## Volume per atom and formation energy in crystals of space group P-3 that contain oxygen

Calculated with PBE+U in VASP 6.6.1: volume per atom and formation energy of 10 crystals of space group P-3 that contain oxygen. The formula alone gives the mean atomic mass. It is not an output of the calculations.

| crystal | mean atomic mass (u) | volume per atom (Å³) | formation energy (eV/atom) |
|---|---|---|---|
| Li14Mn2O9 | 14.04 | 9.7 | -2.04 |
| Li4Ti3V2O12 | 22.15 | 10.2 | -2.90 |
| Na14Mn2O9 | 23.03 | 14.8 | -1.56 |
| Na2Li2V5O12 | 24.12 | 10.8 | -2.38 |
| Na4Cr5O12 | 25.90 | 10.9 | -1.96 |
| SrFe2Si2O8 | 29.50 | 15.1 | -2.72 |
| K14Mn2O9 | 32.05 | 21.4 | -1.40 |
| Mn6Cu2AgO12 | 36.03 | 10.5 | -1.58 |
| EuAl2Ge2O8 | 36.86 | 15.1 | -2.87 |
| Na8Tl6Co2O9 | 66.88 | 18.9 | -1.21 |

K14Mn2O9 has the largest volume per atom in the table, 21.4 Å³. Li14Mn2O9 has the smallest, 9.7 Å³. The table shows a tendency: a higher mean atomic mass goes mostly with a larger volume per atom.

Mn6Cu2AgO12 and Na14Mn2O9 go against this. Mn6Cu2AgO12 has the higher mean atomic mass (36.03 u against 23.03 u), yet its volume per atom is smaller: 10.5 Å³ against 14.8 Å³. Li14Mn2O9 9.7 Å³, Na14Mn2O9 14.8 Å³, K14Mn2O9 21.4 Å³. Down the group, the volume per atom rises at each step. Split the table into the 3 crystals that contain lithium and the rest. The mean volume per atom is 10.2 Å³ in the first group and 15.2 Å³ in the second. Such calculations leave open whether all of these crystals can be made. Some of them exist only on paper.